For 10 crystals that contain tellurium, we report the Young's modulus and elastic constant C44 as obtained from calculations with LDA, run in SIESTA 5.4.2. The mean atomic mass is included for reference and comes from the formula, not from the calculations.

| crystal | Young's modulus (GPa) | C44 (GPa) | mean atomic mass (u) |
|---|---|---|---|
| Hg3Te2Se (I-4m2) | 38.7 | 21 | 155.99 |
| HfTeSe (P3m1) | 65.9 | 19 | 128.35 |
| InTe (P6_3/mmc) | 37.8 | 10 | 121.21 |
| PdTe2 (Pa-3) | 85.8 | 31 | 120.54 |
| AgInTe2 (I-42d) | 41.2 | 21 | 119.47 |
| WMoTe2Se2 (P-6m2) | 102.4 | 26 | 115.49 |
| ZnCd3Te4 (P-43m) | 42.5 | 22 | 114.13 |
| Ga2TeSe (R3m) | 50.0 | 13 | 86.50 |
| TiTeSe (P3m1) | 72.5 | 23 | 84.81 |
| Zn6TeS5 (P31m) | 81.5 | 25 | 56.68 |

In general, the elastic constant C44 follows the Young's modulus: where the Young's modulus is higher, the elastic constant C44 is usually higher too. An example that runs the other way is Ga2TeSe, whose Young's modulus of 50.0 GPa is higher than the 38.7 GPa of Hg3Te2Se, while its elastic constant C44, 13 GPa, is lower than the 21 GPa found for Hg3Te2Se. The Young's modulus ranges from 37.8 GPa for InTe up to 102.4 GPa for WMoTe2Se2.